## Maximum gap near the Fermi level and distance to the site's neighbours of point defects in crystals that contain tellurium

The table below lists the maximum gap near the Fermi level and distance to the site's neighbours of 14 point defects in crystals that contain tellurium, all calculated with r2SCAN in VASP.

```
crystal      crystal structure                             defect  max. gap near the Fermi level (eV)  mean distance to neighbours (Å)
MgTe                  wurtzite                           12.5% Be                                 2.9                           2.5323
In3AgP2Te2               P-4m2         Ge-doped, cell of 32 atoms                                 0.3                           2.5956
Zn5CdTe6                    Cm                             20% Li                                 1.6                           2.6995
ZnTe               zinc blende         Ag-doped, cell of 32 atoms                                 1.7                           2.7353
Ge2TeSe                   P3m1         Al-doped, cell of 36 atoms                                 0.5                           2.7640
VAg3Te4                  P-43m         Bi-doped, cell of 32 atoms                                 0.4                           2.7658
Cd2TeSe                   P3m1         Sb-doped, cell of 36 atoms                                 0.7                           2.7673
Sc2BiSbTe6                   –  Br-doped, sheet, cell of 20 atoms                                 1.2                           2.8500
MoTeS                        –  Bi-doped, sheet, cell of 36 atoms                                 0.9                           2.8659
AlGaTe2                      –                    12.5% Pb, sheet                                 0.8                           3.0021
Sn2Pb4Te5Se               P3m1         Sb-doped, cell of 36 atoms                                 0.6                           3.0709
BiSb3Te2Se4                  –  Br-doped, sheet, cell of 20 atoms                                 0.6                           3.2397
Bi2Te3                       –                    7.14% Zn, sheet                                 1.3                           3.3405
Cs2Te3                  Cmc2_1                             25% Ba                                 0.5                           3.7721
```

- The distance to the site's neighbours ranges from 2.5323 Å for MgTe with 12.5% Be up to 3.7721 Å for Cs2Te3 with 25% Ba.
- Knowing the distance to the site's neighbours of a crystal here tells you little about its maximum gap near the Fermi level, since the two show no clear connection.
- Ag-doped ZnTe and Al-doped Ge2TeSe have nearly equal distances to the site's neighbours, 2.7353 Å and 2.7640 Å, yet quite different maximum gaps near the Fermi level, 1.7 eV and 0.5 eV.